Films with (100) faces: density of states near the Fermi level, net spin moment per atom and work function

The density of states near the Fermi level, net spin moment per atom and work function of 12 films with (100) faces are shown below. They were computed with VASP at the r2SCAN level. The crystal structures had been relaxed with PBEsol before these calculations.

| crystal | crystal structure | film | DOS within 0.2 eV of the Fermi level (states/eV per atom) | net moment per atom (μB) | work function (eV) |
|---|---|---|---|---|---|
| NiCu2(100) | Immm | 3.7 Å | 0.51 | 0.21 | 4.442 |
| CoNi2Cu2Ir(100) | – | 12 Å, Ir at the surface | 0.79 | 0.52 | 5.673 |
| CoCu(100) | C2/m | 4.0 Å | 0.78 | 0.87 | 4.785 |
| MnAlGe(100) | – | 8 Å, Mn at the surface | 0.37 | 0.94 | 4.673 |
| FeNi4Pd2(100) | C2/m | 12.7 Å | 0.96 | 0.97 | 4.544 |
| MgMn2GaGe2(100) | – | 8 Å, Ga at the surface | 0.55 | 0.99 | 4.704 |
| MnGaNi2(100) | I4/mmm | 3.7 Å | 0.56 | 1.19 | 4.261 |
| CoPd(100) | Pmmn | 6.6 Å | 0.79 | 1.21 | 4.382 |
| FeNi3(100) | Pmmn | 6.0 Å | 0.88 | 1.29 | 5.053 |
| FeNi(100) | Pmmn | 5.0 Å | 0.93 | 1.86 | 4.156 |
| FeCo(100) | Cmmm | 4.2 Å | 0.59 | 2.43 | 3.727 |
| MnFeCo(100) | I4mm | 7.0 Å | 0.73 | 2.69 | 3.790 |

Most crystals with a larger work function show a smaller net spin moment per atom. The tendency does not hold for FeNi3(100) and NiCu2(100). The work function of FeNi3(100) is larger: 5.053 eV against 4.442 eV. But its net spin moment per atom is larger: 1.29 μB against 0.21 μB.